The table below collects the mean nearest-neighbour distance, minimum optical phonon frequency and maximum zone-centre phonon frequency without LO shift for 11 crystals that contain germanium. Every value comes from a PBEsol calculation carried out in VASP.

| crystal | structure | mean nearest-neighbour distance (Å) | min. optical phonon at Γ (cm⁻¹) | max. phonon at Γ, no LO shift (cm⁻¹) |
|---|---|---|---|---|
| TiGe3O8 | Immm | 1.89 | 92.49 | 822.85 |
| SiGe | R3m | 2.40 | 80.35 | 461.81 |
| Ge2SeS | R-3m | 2.71 | -83.35 | 198.38 |
| Ni2HgGe | Heusler | 2.62 | 127.79 | 176.38 |
| Nb2Ge | CdI2 type | 2.61 | 151.93 | 279.77 |
| NiIrSiGe | P4mm | 2.42 | 101.92 | 327.69 |
| Si2GeSnO8 | Pmmm | 1.83 | 111.34 | 912.89 |
| ZnCu2GeTe4 | I-42m | 2.56 | 50.85 | 221.64 |
| Hf2GeN4 | I-42d | 1.92 | 81.45 | 784.48 |
| Si3Ge | Pmc2_1 | 2.36 | 72.49 | 487.02 |
| HfSi2GeO8 | P-1 | 1.81 | 27.98 | 854.08 |

Among the crystals listed, the largest mean nearest-neighbour distance belongs to Ge2SeS (2.71 Å) and the smallest mean nearest-neighbour distance to HfSi2GeO8 (1.81 Å). The maximum zone-centre phonon frequencies without LO shift and mean nearest-neighbour distances in the table broadly move in opposite directions, so that a crystal with a higher maximum zone-centre phonon frequency without LO shift usually has a smaller mean nearest-neighbour distance. One departure from this trend is Ge2SeS: its maximum zone-centre phonon frequency without LO shift of 198.38 cm⁻¹ is higher than that of Ni2HgGe (176.38 cm⁻¹), yet its mean nearest-neighbour distance, 2.71 Å, is larger than the 2.62 Å of Ni2HgGe. Wherever a phonon table contains a negative frequency, that value denotes an imaginary mode, and the structure in question is therefore not stable as given.